Below you will find 9 crystals that contain molybdenum, together with their formation energy and density of states near the Fermi level. These numbers were calculated using the unnamed code and r2SCAN. Bear in mind that the mean atomic mass needs no calculation of this kind, since it comes straight from the formula.

```
crystal   structure  formation energy (eV/atom)  mean atomic mass (u)  DOS within 0.2 eV of the Fermi level (states/eV per atom)
Pt9Mo         P-6m2                     -0.0315                 185.2                                                        1.3
W3Mo4          R-3m                      0.4306                 133.6                                                        0.7
OsMo3         Pm-3n                      0.0085                 119.5                                                        1.0
TiTaMo2        P2/m                     -0.0753                 105.2                                                        1.1
VMo3          Fm-3m                     -0.1077                  84.7                                                        0.5
Co5RhMo2       Amm2                      0.0569                  73.7                                                        0.6
NbMoSi4        Cmmm                     -0.4324                  50.2                                                        0.3
ReMoO6         P4mm                     -1.8958                  47.3                                                        0.2
VMoN2          Pmm2                     -0.9012                  43.7                                                        0.5
```

The density of states near the Fermi level and the mean atomic mass tend to rise together in this table, although not without exception. Compare TiTaMo2 with W3Mo4. Although TiTaMo2 has the higher density of states near the Fermi level of the two (1.1 states/eV per atom and 0.7 states/eV per atom), its mean atomic mass of 105.2 u is lower than the 133.6 u of W3Mo4. Of the crystals in the table, Pt9Mo has the highest density of states near the Fermi level, at 1.3 states/eV per atom, and ReMoO6 has the lowest, at 0.2 states/eV per atom.